### Crystals that contain antimony: calculated formation energy and density

The table below lists the formation energy and density of 10 crystals that contain antimony, all calculated with MACE-MPA-0 in MACE 0.3.16.

```
crystal               formation energy (eV/atom)  density (g/cm³)
B3SbAs2 (Imm2)                             0.164              5.5
Cu12Sn3Sb (Pmm2)                           0.022              8.9
Al3Sb2P (Cmc2_1)                          −0.296              3.7
AlGaSbN (P3m1)                            −0.380              5.3
InCd2SbO2 (I4/mmm)                        −0.655              7.3
CaZn2SbAs (P3m1)                          −0.540              5.1
Ga3In2Sb2As3 (Cm)                         −0.222              5.3
KFe2Sb2 (I4/mmm)                          −0.047              5.7
ZnSiSbP (I2_12_12_1)                      −0.087              4.3
AlBSb2 (R3m)                               0.274              4.9
```

No clear connection between the formation energy and the density can be read from these values. Of all the crystals in the table, Cu12Sn3Sb has the highest density, 8.9 g/cm³, and Al3Sb2P the lowest, 3.7 g/cm³.